### Values of density of states near the Fermi level and Fermi velocity for crystals that contain nitrogen

The table lists the density of states near the Fermi level and Fermi velocity of 13 crystals that contain nitrogen, calculated with revTPSS in VASP 6.6.1. Structural relaxation had been carried out separately, with PBE. The mean atomic mass is not a result of the calculations but follows from the formula.

| crystal | mean atomic mass (u) | DOS within 0.2 eV of the Fermi level (states/eV per atom) | mean Fermi velocity (×10⁵ m/s) |
|---|---|---|---|
| ZrHfCN (R3m) | 73.9 | 0.242 | 8.5 |
| TiNbN2 (P4/mmm) | 42.2 | 0.465 | 7.9 |
| NbMoN2 (P-3m1) | 54.2 | 0.401 | 5.9 |
| NbN (wurtzite) | 53.5 | 0.287 | 3.3 |
| ZrVCN (R3m) | 42.0 | 0.449 | 4.0 |
| Ti2CN (R-3m) | 30.4 | 0.331 | 6.0 |
| ZrNbCN (R3m) | 52.5 | 0.333 | 6.6 |
| TmN (rock salt) | 91.5 | 3.497 | 0.5 |
| TaMoCN (P3m1) | 75.7 | 0.265 | 3.6 |
| TiMoN2 (P4/mmm) | 43.0 | 0.580 | 5.3 |
| TiWN2 (P4/mmm) | 64.9 | 0.520 | 6.2 |
| WMoN2 (P-3m1) | 77.0 | 0.450 | 7.2 |
| TiWN (P3m1) | 81.9 | 0.411 | 5.3 |

No evident pattern links the density of states near the Fermi level to the Fermi velocity among these crystals. At the extremes of density of states near the Fermi level stand TmN with 3.497 states/eV per atom and ZrHfCN with 0.242 states/eV per atom.